### Calculated work function, surface energy and density of states near the Fermi level of films that contain silicon

Here you find 7 films that contain silicon with their work function, surface energy and density of states near the Fermi level, each calculated with PBEsol in Quantum ESPRESSO 7.5.

```
crystal	crystal structure	film	work function (eV)	surface energy (J/m²)	DOS within 0.2 eV of the Fermi level (states/eV per atom)
CoNiSi(100)	Pnma	9.8 Å	4.44	2.60	0.931
MnCoSi(001)	Pnma	6.8 Å	4.38	2.68	0.875
TiMoSi2(100)	Pmn2_1	7.9 Å	4.37	2.20	0.722
IrSi2(111)	fluorite	9.8 Å	5.12	1.26	0.599
HfTiSi4(001)	P2/c	12.1 Å	4.73	2.02	0.483
IrRuSi4(11-20)	R-3m	3.8 Å	4.81	1.54	0.423
Si5Ge3C2(100)	Imm2	5.2 Å	4.79	1.14	0.278
```

- The density of states near the Fermi level is highest for CoNiSi(100), at 0.931 states/eV per atom, and lowest for Si5Ge3C2(100), at 0.278 states/eV per atom.
- In general, a higher surface energy goes with a higher density of states near the Fermi level in this table.
- Compare MnCoSi(001) and CoNiSi(100): the surface energy is 2.68 J/m² for MnCoSi(001) and 2.60 J/m² for CoNiSi(100), while the density of states near the Fermi level is 0.875 states/eV per atom and 0.931 states/eV per atom. So MnCoSi(001) has the higher surface energy but a lower density of states near the Fermi level.